## Results for crystals that contain silver: mean nearest-neighbour distance and c-axis product of resistivity and mean free path

For this report I calculated the mean nearest-neighbour distance and c-axis product of resistivity and mean free path of 10 crystals that contain silver with PBE, using VASP, and the results are collected in the table.

| crystal | structure | mean nearest-neighbour distance (Å) | c-axis product of resistivity and mean free path (×10⁻¹⁶ Ω m²) |
|---|---|---|---|
| AgSn2 | R-3m | 3.06 | 8.543 |
| ZrAg | P4/nmm | 2.93 | 16.073 |
| Al3Ag | P4/mmm | 2.86 | 10.345 |
| LiAg | P4/mmm | 2.75 | 9.908 |
| CuAgSnBi | P3m1 | 2.74 | 18.284 |
| In2Ag | R-3m | 3.08 | 9.918 |
| CuAgSn2 | P-3m1 | 2.73 | 13.670 |
| TiCoNiAg | P4mm | 2.55 | 34.134 |
| AgRh | P4/nmm | 2.71 | 17.860 |
| AgAu | P4/mmm | 2.91 | 10.279 |

Of all the crystals in the table, TiCoNiAg has the largest c-axis product of resistivity and mean free path (34.134 ×10⁻¹⁶ Ω m²) and AgSn2 the smallest (8.543 ×10⁻¹⁶ Ω m²). Crystals with a larger mean nearest-neighbour distance mostly have a smaller c-axis product of resistivity and mean free path, though this is a tendency and not a strict rule. For ZrAg and LiAg, the relation is reversed. The mean nearest-neighbour distance of ZrAg is larger (2.93 Å against 2.75 Å), but its c-axis product of resistivity and mean free path is larger (16.073 ×10⁻¹⁶ Ω m² against 9.908 ×10⁻¹⁶ Ω m²).